Computed band gaps of crystals that contain gallium

We calculate the band gaps of 13 crystals that contain gallium with MS2 in GPAW and collect the values in the table below. The structures come from a prior relaxation with PBEsol. Unlike the other columns, the mean atomic mass follows directly from the formula.

```
crystal            mean atomic mass (u)  band gap (eV)
BaGa2Si2O8 (P-3)                  35.46            4.6
LiGaO2 (R-3m)                     27.17            4.3
Ga2O3 (R3m)                       37.49            2.1
Ga3AsP2 (I-4m2)                   57.67            1.7
Ga3InCd2O8 (R-3m)                 48.34            1.5
GaIn2P3 (I-4m2)                   65.38            1.3
Ga3AlAs4 (Amm2)                   66.98            1.1
GaB2P3 (Imm2)                     30.71            0.9
Ga3Co (P4_2/mnm)                  67.03            0.0
GaPt2Re (Heusler)                161.52            0.0
GaCuO2 (R3m)                      41.32            0.0
TaGa3 (I4/mmm)                    97.53            0.0
MnGaPt2 (Heusler)                128.71            0.0
```

Crystals with a higher mean atomic mass mostly have a smaller band gap. Ga3AsP2 breaks the pattern relative to GaB2P3. Its mean atomic mass is higher (57.67 u against 30.71 u), and still its band gap is larger (1.7 eV against 0.9 eV). The mean band gap is 2.5 eV for the 5 crystals that contain oxygen and 0.6 eV for all others.